Below are surface energy and mean nearest-neighbour distance of 10 films that contain carbon, all computed with PBE using Quantum ESPRESSO.

\begin{tabular}{lrrrr}
\hline
crystal & crystal structure & film & surface energy (J/m²) & mean nearest-neighbour distance (Å) \\
\hline
Ti4C3N(11-20) & R-3m & 6.1 Å & 3.3 & 2.0050 \\
TaNbCN(11-20) & P3m1 & 4.5 Å & 2.8 & 2.1053 \\
TaNbC2(11-20) & R-3m & 6.3 Å & 3.2 & 2.1291 \\
TiTaAlC(11-20) & R3m & 6.1 Å & 2.5 & 2.2574 \\
MoSi2C3(010) & Imm2 & 19.3 Å & 1.5 & 1.8807 \\
MoC(11-20) & WC type & 8.8 Å & 3.3 & 2.1271 \\
Al2CS(11-20) & R-3m & 6.4 Å & 1.4 & 2.0878 \\
SrHfCO(11-20) & R3m & 6.9 Å & 1.2 & 2.1981 \\
TaNb2CN2(001) & Immm & 18.9 Å & 1.7 & 2.1627 \\
Ti3CN2(100) & P2\_1/m & 5.2 Å & 2.9 & 1.9332 \\
\hline
\end{tabular}

Crystals that contain titanium (3 in all) average 2.9 J/m² in surface energy, against 2.2 J/m² for the remaining ones. The mean nearest-neighbour distance and the surface energy show no clear relation in this table.